## Table of bulk modulus, elastic constant C13 and elastic constant C33 for crystals that contain tungsten

The bulk modulus, elastic constant C13 and elastic constant C33 given here for 14 crystals that contain tungsten are calculated values (PET-MAD-S 1.6, UPET 0.3.1).

```
crystal,structure,bulk modulus (GPa),C13 (GPa),C33 (GPa)
NbW2CN2,P-6m2,283.0,164.5,609.97
W2MoN3,P-6m2,319.5,222.1,593.82
WSi3C4,P3m1,223.8,99.9,495.30
WSi2,I4/mmm,204.4,89.9,490.61
WMoO4,P-42_1m,253.7,145.7,463.33
Li2WGeO6,P4/m,167.0,71.8,449.49
V3W2MoSi3,I4mm,199.5,136.1,367.91
RuWO4,P-42_1m,238.9,182.6,351.70
Ti2WSiC2,P6_3mc,194.2,147.7,310.37
V3W2C5,I-4m2,223.7,192.8,301.58
W2MoO9,P-3m1,212.5,169.9,297.54
TiWGeC,R3m,146.1,89.5,207.07
TiAl2W,P4/mmm,147.1,108.2,205.42
BaCaW2O8,I-4,74.4,51.0,104.05
```

In general, the bulk modulus is higher where the elastic constant C33 is higher. One deviation concerns WSi2 and RuWO4: with 490.61 GPa against 351.70 GPa, WSi2 has the higher elastic constant C33, yet its bulk modulus, 204.4 GPa, is lower than the 238.9 GPa of RuWO4.

W2MoN3 has the highest bulk modulus of all entries, 319.5 GPa, while BaCaW2O8 has the lowest bulk modulus, 74.4 GPa. Averaged over the 4 crystals that contain molybdenum, the bulk modulus is 246.3 GPa, while the other crystals give a mean of 190.3 GPa.